**Calculated degree of spin polarisation near the Fermi level and density of crystals that contain manganese**

This section collects degree of spin polarisation near the Fermi level and density for 7 crystals that contain manganese. All values are my own rVV10 results from VASP.

| crystal | structure | degree of spin polarisation (%) | density (g/cm³) |
|---|---|---|---|
| VMn | WC type | 8.16 | 6.98 |
| MnCoNiSi | F-43m | 46.70 | 7.25 |
| MnCoNi2B2 | Fmm2 | 1.43 | 7.80 |
| MnCoNiGe | F-43m | 45.92 | 8.26 |
| MnCoNiSn | F-43m | 46.08 | 8.66 |
| MnCoNiPb | F-43m | 42.29 | 10.56 |
| Mn3Pt | Cu3Au type | 15.54 | 12.10 |

The degree of spin polarisation near the Fermi level is highest for MnCoNiSi and lowest for MnCoNi2B2. The density and the degree of spin polarisation near the Fermi level do not follow each other in any clear way here. In the series MnCoNiSi 46.70 %, MnCoNiGe 45.92 %, MnCoNiSn 46.08 %, MnCoNiPb 42.29 %, the degree of spin polarisation near the Fermi level goes up at some steps and down at others.